### Crystals of space group P4/mmm: calculated mean nearest-neighbour distance and density of states at the Fermi level

The following table contains calculated values of the mean nearest-neighbour distance and density of states at the Fermi level for 9 crystals of space group P4/mmm. The calculations were performed in the unnamed code with PBEsol. It should be kept in mind that the mean atomic mass follows from the composition and was not calculated.

| crystal | mean atomic mass (u) | mean nearest-neighbour distance (Å) | DOS at the Fermi level (states/eV per atom) |
|---|---|---|---|
| MgCoNi2C | 43 | 2.023 | 0.7 |
| Mn4Co4CS | 50 | 2.051 | 1.2 |
| La2ScTiO6 | 47 | 2.129 | 0.4 |
| ScTiN2 | 30 | 2.158 | 0.3 |
| SrHf3O6 | 72 | 2.191 | 0.5 |
| CdPbO2 | 88 | 2.475 | 0.1 |
| La2TiAlS6 | 55 | 2.499 | 0.4 |
| MnFePt6 | 160 | 2.724 | 0.8 |
| Mg2AgAu | 88 | 2.830 | 0.3 |

At 2.830 Å, the mean nearest-neighbour distance of Mg2AgAu is the largest in this set. That of MgCoNi2C, at 2.023 Å, is the smallest. The data indicate that mean nearest-neighbour distance and mean atomic mass tend to increase together. A larger mean nearest-neighbour distance is mostly accompanied by a higher mean atomic mass. The tendency is not followed by ScTiN2 and Mn4Co4CS. Here ScTiN2 has the larger mean nearest-neighbour distance, 2.158 Å compared with 2.051 Å, while its mean atomic mass of 30 u is lower than the value of 50 u for Mn4Co4CS.